Below are 12 crystals that contain germanium with their minimum direct gaps, as calculated in GPAW 26.7.0 with GLLB-SC. All geometries were relaxed with r2SCAN beforehand. The mean atomic mass column is taken from the formula rather than from the calculations.

| crystal | mean atomic mass (u) | minimum direct gap (eV) |
|---|---|---|
| GeSnO4 (Cmmm) | 42.56 | 3.0 |
| Li2CdGeS4 (Pmn2_1) | 40.90 | 4.1 |
| SiGeO4 (Fmmm) | 27.45 | 7.3 |
| SiGe5 (I-4m2) | 65.21 | 0.8 |
| Ge3N4 (P31c) | 39.13 | 3.8 |
| RuGe (P2_13) | 86.85 | 0.3 |
| GeS2 (I-42d) | 45.58 | 4.4 |
| Zr3Ge3N8 (R3) | 43.12 | 3.9 |
| In2Ge2O7 (Fd-3m) | 44.26 | 3.3 |
| CdAg2GeS4 (Pmn2_1) | 66.13 | 1.7 |
| Zr2SiGeO8 (Cm) | 34.26 | 6.4 |
| GeSnO4 (I-4m2) | 42.56 | 3.9 |

Of all crystals in the table, SiGeO4 has the largest minimum direct gap (7.3 eV) and RuGe the smallest minimum direct gap (0.3 eV). On the whole, the mean atomic mass and the minimum direct gap move in opposite directions: a higher mean atomic mass tends to come with a smaller minimum direct gap. GeS2 and Ge3N4 go the other way. Although the mean atomic mass of GeS2 (45.58 u) is higher than that of Ge3N4 (39.13 u), the minimum direct gap of GeS2 (4.4 eV) is larger than that of Ge3N4 (3.8 eV).